Below are gap between filled and empty levels and maximum atomic spin moment of 11 point defects in crystals that contain nitrogen. None of the values is measured. They were computed in GPAW with PBEsol. Structure relaxation used a different method: r2SCAN.

| crystal | crystal structure | defect | gap between filled and empty levels (eV) | max. spin moment of an atom (μB) |
|---|---|---|---|---|
| BN | – | O-doped, sheet, cell of 32 atoms | 0.000 | 0.033 |
| BeSiN2 | Pna2_1 | Bi-doped, cell of 64 atoms | 0.322 | 0.122 |
| ScAl2GaN4 | Pm | N interstitial, cell of 33 atoms | 0.392 | 0.149 |
| Ti2N2O | Cc | 25% C | 0.000 | 0.172 |
| Si3Ge3N8 | C2 | N vacancy (site 3 of 4), cell of 27 atoms | 0.163 | 0.195 |
| SiGe5N8 | I-4 | 6.25% O | 0.000 | 0.195 |
| Si2Ge3SnN8 | Pm | 6.25% C | 0.279 | 0.230 |
| Ge3Sn3N8 | P-6 | C-doped, cell of 28 atoms | 0.380 | 0.252 |
| Al3Ga5N8 | P3m1 | Ga vacancy (site 5 of 5), cell of 47 atoms | 0.194 | 0.277 |
| CuPN2 | I-42d | Pt-doped, cell of 32 atoms | 0.058 | 0.488 |
| Ge2SnN4 | Cc | 25% Fe | 0.000 | 3.106 |

There is no clear pattern between the maximum atomic spin moment and the gap between filled and empty levels in this data.